### Mean nearest-neighbour distance and density for crystals that contain antimony

Calculated values (PET-MAD-S 1.6, UPET) of the mean nearest-neighbour distance and density are tabulated for 11 crystals that contain antimony. Unlike the other columns, the mean atomic mass is fixed by the formula.

| crystal | mean nearest-neighbour distance (Å) | density (g/cm³) | mean atomic mass (u) |
|---|---|---|---|
| GaB4Sb2N3 (R3m) | 1.72 | 5.47 | 39.85 |
| Al3GaSb4 (R3m) | 2.67 | 4.50 | 79.71 |
| GaIn2Sb3N6 (Cm) | 2.01 | 5.77 | 62.39 |
| RuSb2 (Pnnm) | 2.65 | 8.85 | 114.86 |
| Al2Tl2SbAsP2 (Pm) | 2.54 | 5.63 | 90.17 |
| TaGe2Sb (R3m) | 2.63 | 8.88 | 111.99 |
| GaSb (Immm) | 2.84 | 6.82 | 95.74 |
| ScGe2SbTe2 (P4mm) | 2.94 | 6.52 | 94.53 |
| Ba2AgSb (Heusler) | 3.61 | 5.79 | 126.07 |
| Al3GaSb4 (P-4m2) | 2.67 | 4.50 | 79.71 |
| Al5Sb3As2 (Imm2) | 2.54 | 4.04 | 65.00 |

The density of TaGe2Sb, 8.88 g/cm³, is the highest density in the table. At the other end stands Al5Sb3As2 with 4.04 g/cm³. As a rule, the density rises with the mean atomic mass in this table. Against the tendency, the density of Al3GaSb4 (R3m) is lower than that of GaIn2Sb3N6 (4.50 g/cm³ against 5.77 g/cm³), although Al3GaSb4 (R3m) has the higher mean atomic mass (79.71 u against 62.39 u). Al3GaSb4 (R3m) is less dense than GaIn2Sb3N6 even though its atoms are heavier. The reason is the larger volume per atom of Al3GaSb4 (R3m), 29.385 Å³, compared with 17.969 Å³ for GaIn2Sb3N6. Density is mean atomic mass over volume per atom. A mean density of 4.67 g/cm³ is found for the 4 crystals that contain aluminium, against 6.87 g/cm³ for the rest.